We report here the energy above the bulk and band gap of 11 sheets that contain sulfur, as calculated at the rev-vdW-DF2 level in VASP 6.6.1.

```
crystal	form	energy above the bulk (J/m²)	band gap (eV)
GeSnPb2S4	single layer	0.63	0.97
NbWS4	2 layers	0.43	0.00
Mo4Te2SeS5	2 layers	0.39	0.68
HfPtTe2S2	2 layers	0.39	0.00
WTeS	3 layers	0.39	0.37
ZrHfTe2S2	3 layers	0.35	0.00
Hf2TiSe3S3	single layer	0.34	0.18
Bi2Sb2Te5S	single layer	0.34	0.67
Sb2S3	3 layers	0.32	0.40
GeSnSe2S2	single layer	0.31	0.36
GaS	3 layers	0.27	1.75
```

For the crystals in the table, the energy above the bulk and the band gap appear to be unrelated.